The values below are calculated, not measured. They give the band gaps of 12 crystals that contain potassium, from LDA runs in SIESTA 5.4.2. Before these calculations, all structures had been relaxed with r2SCAN. Note one point about the mean atomic mass. It is taken from the formula, not calculated.

```
crystal	structure	band gap (eV)	mean atomic mass (u)
KTaO3	cubic perovskite	1.95	53.61
KScZr2O6	Amm2	3.29	36.25
KScHf2O6	Amm2	3.35	53.70
K3BiCl6	Fm-3m	3.84	53.90
Rb2KAsF6	Fm-3m	4.39	39.89
KBaTi2O6	Fm-3m	0.00	36.82
K2GePbO4	C2	2.76	52.75
K2TaCl6	Fm-3m	0.00	52.43
K3ScCl6	Fm-3m	3.84	37.50
KBaV2O6	Fm-3m	0.00	37.43
KScSn2O6	Amm2	1.00	41.75
KScAg4O4	I-4m2	1.05	57.95
```

KTaO3 and K3BiCl6 have nearly the same mean atomic mass: 53.61 u and 53.90 u. Their band gap differs clearly, 1.95 eV against 3.84 eV. For these crystals, the mean atomic mass and the band gap do not seem to be related.